# Point defects in crystals that contain titanium, gap between filled and empty levels and maximum atomic spin moment from calculation

The table lists the calculated gap between filled and empty levels and maximum atomic spin moment of 10 point defects in crystals that contain titanium, obtained with HSEsol in the unnamed plane-wave code. Before these calculations, the structures were relaxed with PBEsol.

| crystal | crystal structure | defect | gap between filled and empty levels (eV) | max. spin moment of an atom (μB) |
|---|---|---|---|---|
| TiNi4SiO8 | F-43m | Bi-doped, cell of 28 atoms | 0.353 | 1.7 |
| TiPtGe | half-Heusler | Ti interstitial, cell of 49 atoms | 0.000 | 1.3 |
| HfTiO4 | Pc | Ti vacancy, cell of 23 atoms | 0.884 | 0.8 |
| SrTiO3 | P4/mmm | 16.7% V, +1.5% biaxial strain in the (001) plane | 2.085 | 0.8 |
| ZrTiPb2O6 | P4mm | V-doped, cell of 40 atoms | 2.881 | 0.7 |
| TiO2 | I4_1/amd | Ti vacancy, cell of 29 atoms | 0.000 | 0.6 |
| ZrHfTiGeO8 | I-4 | Nb-doped, cell of 48 atoms | 1.890 | 0.6 |
| Ba2TiSnO6 | Amm2 | Ba vacancy, cell of 29 atoms | 0.000 | 0.2 |
| BaTiO3 | P4mm | O vacancy (next to 1 Ti), cell of 29 atoms | 0.000 | 0.2 |
| Ti2SnO6 | C2 | Sb-doped, cell of 36 atoms | 1.187 | 0.2 |

Gap between filled and empty levels and maximum atomic spin moment are not clearly related in these crystals.